## Calculated effective electron mass and effective hole mass of crystals of three elements

The table below lists the calculated effective electron mass and effective hole mass of 8 crystals of three elements, obtained with LAK in VASP. The geometries were taken from an earlier relaxation carried out with r2SCAN. Note on the columns: the mean atomic mass is derived from the formula, not from the calculations.

```
crystal	structure	mean atomic mass (u)	electron mass (mₑ)	hole mass (mₑ)
Al2GaN3	C222	27.62	0.3	0.7
Al7GaP8	Pm	31.65	0.3	0.5
GeSnO4	P312	42.56	0.4	3.2
Y5GaN6	Amm2	49.86	0.3	0.4
ZrHf3O8	Immm	62.89	0.9	2.0
HfSnS4	Imma	70.91	0.5	0.8
Zr3HfSe8	Amm2	90.33	0.6	0.3
ZrHf3Se8	P1	104.87	0.8	0.3
```

The 3 crystals that contain zirconium have a mean effective electron mass of 0.8 mₑ, compared with 0.4 mₑ for the rest. There is a general trend for the effective electron mass to be larger where the mean atomic mass is higher. Not every crystal follows this pattern. Compare Zr3HfSe8 and ZrHf3O8, whose mean atomic mass values are 90.33 u and 62.89 u, respectively. Although the mean atomic mass of Zr3HfSe8 is higher, its effective electron mass (0.6 mₑ) is smaller than that of ZrHf3O8 (0.9 mₑ).